## Band gaps across crystals that contain rubidium

The table below lists the band gaps of 8 crystals that contain rubidium, calculated with PBEsol in FLEUR. All calculations start from structures that had already been relaxed with PBE. The mean atomic mass needs no calculation, since the formula alone fixes it.

| crystal | mean atomic mass (u) | band gap (eV) |
|---|---|---|
| RbYS2 (R-3m) | 59.6 | 2.2 |
| RbSnBr3 (cubic perovskite) | 88.8 | 0.5 |
| Rb2HfF6 (P-3m1) | 51.5 | 7.0 |
| RbPbBr3 (cubic perovskite) | 106.5 | 1.7 |
| RbCdF3 (cubic perovskite) | 51.0 | 3.0 |
| RbGeBr3 (cubic perovskite) | 79.6 | 0.6 |
| Rb6BiAs (P4/mmm) | 99.6 | 0.0 |
| Rb2TeBr6 (Fm-3m) | 86.4 | 2.0 |

Of all the crystals listed, Rb2HfF6 comes out with the largest band gap (7.0 eV), while Rb6BiAs has the smallest (0.0 eV). As a rule, the mean atomic mass goes down as the band gap goes up, though not in every case. RbPbBr3 and RbSnBr3 go against this: RbPbBr3 has a band gap of 1.7 eV and RbSnBr3 one of 0.5 eV, but the mean atomic mass is 106.5 u for RbPbBr3 and 88.8 u for RbSnBr3, so that of RbPbBr3 is higher. The series RbGeBr3 0.6 eV, RbSnBr3 0.5 eV, RbPbBr3 1.7 eV shows no steady trend in the band gap down the group.